## Data set: Fermi velocities of crystals of two elements

We calculate the Fermi velocities of 6 crystals of two elements with LDA+SOC, running Elk, and collect the results in this table. The calculations start from structures already relaxed with PBEsol. We derive the mean atomic mass from the chemical formula, not from the calculations.

\begin{tabular}{lrrr}
\hline
crystal & structure & mean Fermi velocity (×10⁵ m/s) & mean atomic mass (u) \\
\hline
NbP & WC type & 3.0 & 62 \\
TiTa & Cmmm & 3.6 & 114 \\
BaSn & Cmcm & 3.2 & 128 \\
ZrTa & Cmmm & 4.3 & 136 \\
YTl3 & Cu3Au type & 6.1 & 176 \\
HfTa & Cmmm & 4.2 & 180 \\
\hline
\end{tabular}

NbP shows the lowest Fermi velocity (3.0 ×10⁵ m/s), while YTl3 shows the highest (6.1 ×10⁵ m/s). As a rule, though not without exceptions, the Fermi velocity is higher where the mean atomic mass is higher. BaSn and TiTa run against this tendency: BaSn has the higher mean atomic mass (128 u against 114 u), yet its Fermi velocity is lower (3.2 ×10⁵ m/s against 3.6 ×10⁵ m/s). The series TiTa 3.6 ×10⁵ m/s, ZrTa 4.3 ×10⁵ m/s, HfTa 4.2 ×10⁵ m/s replaces one element by the next one down its group, and the Fermi velocity changes direction along the way.